### Table of shear modulus and longitudinal speed of sound for crystals of the CsCl type

Listed are 17 crystals of the CsCl type and their shear modulus and longitudinal speed of sound. The calculations used LDA and were carried out in SIESTA 5.4.2. The mean atomic mass is given for reference. It is derived from the formula, not computed.

```
crystal	mean atomic mass (u)	shear modulus (GPa)	longitudinal speed of sound (km/s)
AlRh	64.9	106	6.576
GaPd	88.1	31	4.551
PtSn	156.9	14	3.518
InNi	86.8	55	4.856
VMn	52.9	130	7.643
HfCu	121.0	37	4.119
ZnIr	128.8	106	5.001
AlRu	64.0	119	6.865
HfRu	139.8	108	5.118
ZnRh	84.1	97	5.684
AlPd	66.7	58	5.639
NiSn	88.7	11	4.094
TaFe	118.4	70	4.957
ScRh	73.9	65	5.780
CaPd	73.2	24	4.136
TaW	182.4	91	4.637
LiMg	15.6	20	6.398
```

The shear modulus ranges from 11 GPa for NiSn to 130 GPa for VMn. Crystals with a higher shear modulus tend to have a higher longitudinal speed of sound as well. Not every crystal fits. TaW has the higher shear modulus (91 GPa, against 20 GPa for LiMg) but the lower longitudinal speed of sound (4.637 km/s, against 6.398 km/s).